Using GPAW with r2SCAN, the maximum atomic spin moment and substitution energy were calculated for 11 manganese-doped crystals. The table shows the results.

| crystal | crystal structure | defect | max. spin moment of an atom (μB) | substitution energy (eV) |
|---|---|---|---|---|
| Ge3N4 | Fd-3m | Mn-doped, cell of 28 atoms | 2.9 | -1.121 |
| MoB | Cmcm | Mn-doped, cell of 28 atoms | 3.0 | 0.354 |
| SiC | P6_3mc | Mn-doped, cell of 32 atoms | 3.0 | 2.709 |
| TaSiAs | P4/nmm | Mn-doped, cell of 24 atoms | 3.1 | 1.698 |
| Al2Cu | P-3m1 | Mn-doped, cell of 27 atoms | 3.3 | 0.100 |
| KFeSe2 | C2/c | Mn-doped, cell of 32 atoms | 3.4 | -0.423 |
| SiGe | Cm | Mn-doped, cell of 36 atoms | 3.5 | 1.531 |
| NiSi2 | fluorite | Mn-doped, cell of 24 atoms | 3.7 | -0.434 |
| LiGa2AgTe4 | I-4 | Mn-doped, cell of 32 atoms | 4.1 | 0.363 |
| NbSnS2 | P6_3/mmc | Mn-doped, cell of 32 atoms | 4.3 | -0.014 |
| CdS | rock salt | Mn-doped, cell of 32 atoms | 4.4 | -0.540 |

Comparing the substitution energy with the maximum atomic spin moment does not reveal any clear pattern here. The maximum atomic spin moment ranges from 2.9 μB for Mn-doped Ge3N4 to 4.4 μB for Mn-doped CdS. The defects are neutral, and their energies are for atoms exchanged with the pure elements.